# Crystals of three elements: minimum direct gaps

For 9 crystals of three elements, the minimum direct gaps were calculated with TASK using GPAW. The results are given in the table. Structural relaxation was carried out beforehand with r2SCAN. The column of mean atomic masses follows from the formulas and requires no calculation of the crystals.

```
crystal                   mean atomic mass (u)  minimum direct gap (eV)
Sr6TiO8 (Fm-3m)                           46.8                    4.413
KTaO3 (cubic perovskite)                  53.6                    3.812
Zn3CdS4 (Pmm2)                            54.6                    3.305
MgSb2O6 (P4_2/mnm)                        40.4                    2.972
Ga4AsP3 (P-43m)                           55.8                    2.183
TiRuTe (half-Heusler)                     92.2                    2.042
B3Sb2As (P3m1)                            58.5                    1.288
GaBSb2 (P-4m2)                            81.0                    0.349
YPtP (half-Heusler)                      105.0                    0.182
```

A higher mean atomic mass is mostly accompanied by a smaller minimum direct gap in this table. An exception is KTaO3: its mean atomic mass is higher than that of MgSb2O6 (53.6 u against 40.4 u), yet its minimum direct gap is larger (3.812 eV against 2.972 eV).